This report covers 9 silicon-doped crystals that contain phosphorus. Their change in volume per atom, maximum gap near the Fermi level and distance to the site's neighbours were obtained from r2SCAN calculations carried out in VASP and are given in the following table.

\begin{tabular}{lrrrrr}
\hline
crystal & crystal structure & defect & change in volume (\%) & max. gap near the Fermi level (eV) & mean distance to neighbours (Å) \\
\hline
P3N5 & Imm2 & Si-doped, cell of 32 atoms & 0.960 & 3.22 & 1.694 \\
AlGa4AsP4 & R3m & Si-doped, cell of 30 atoms & -0.707 & 1.35 & 2.280 \\
B6AsP5 & Cm & Si-doped, cell of 36 atoms & 0.396 & 1.27 & 2.016 \\
Al2GaBP4 & Pmm2 & Si-doped, cell of 32 atoms & 2.198 & 0.97 & 2.333 \\
Li4Zn4As3P & P-43m & Si-doped, cell of 24 atoms & -0.568 & 0.97 & 2.497 \\
In2AsP & R3m & Si-doped, cell of 28 atoms & -1.075 & 0.51 & 2.370 \\
In4SbP3 & P-43m & Si-doped, cell of 32 atoms & -1.621 & 0.45 & 2.543 \\
AlIn5As4P2 & Pm & Si-doped, cell of 24 atoms & -0.273 & 0.43 & 2.563 \\
In4SbAsP2 & P-42m & Si-doped, cell of 32 atoms & -1.627 & 0.28 & 2.551 \\
\hline
\end{tabular}

- The values of maximum gap near the Fermi level are bounded by those of Si-doped P3N5 and Si-doped In4SbAsP2, at 3.22 eV and 0.28 eV respectively.
- A larger maximum gap near the Fermi level is, for the most part, accompanied by a smaller distance to the site's neighbours.
- Si-doped AlGa4AsP4 and Si-doped B6AsP5 form an exception: the larger maximum gap near the Fermi level belongs to Si-doped AlGa4AsP4 (1.35 eV, compared with 1.27 eV), whereas its distance to the site's neighbours (2.280 Å) is larger than that of Si-doped B6AsP5 (2.016 Å).
- The 4 crystals that contain indium have a mean maximum gap near the Fermi level of 0.42 eV, compared with 1.56 eV for the others.